**Table of lattice parameter c, density, minimum direct gap and lattice parameter b for crystals of space group P2_1/c that contain nitrogen**

Each row holds one of 6 crystals of space group P2_1/c that contain nitrogen. The columns give the lattice parameter c, density, minimum direct gap and lattice parameter b, calculated with PBE in GPAW 26.7.0.

| crystal | c (Å) | density (g/cm³) | minimum direct gap (eV) | b (Å) |
|---|---|---|---|---|
| NbNO | 5.21 | 6.305 | 1.78 | 5.047 |
| CdGeN2 | 5.71 | 6.122 | 0.75 | 6.857 |
| ZnSiN2 | 5.31 | 4.512 | 3.18 | 6.272 |
| GeSnN2 | 5.54 | 5.341 | 1.56 | 6.419 |
| TaNO | 5.22 | 10.721 | 2.16 | 5.067 |
| MgGeN2 | 5.58 | 4.057 | 2.29 | 6.560 |

Sorted by lattice parameter b, the crystals stand in the same order as sorted by lattice parameter c. There is no exception. Split the table by whether the crystals contain germanium. The 3 that do have a mean lattice parameter c of 5.61 Å. The others average 5.25 Å. The largest lattice parameter c in the table belongs to CdGeN2, at 5.71 Å. The smallest belongs to NbNO, at 5.21 Å.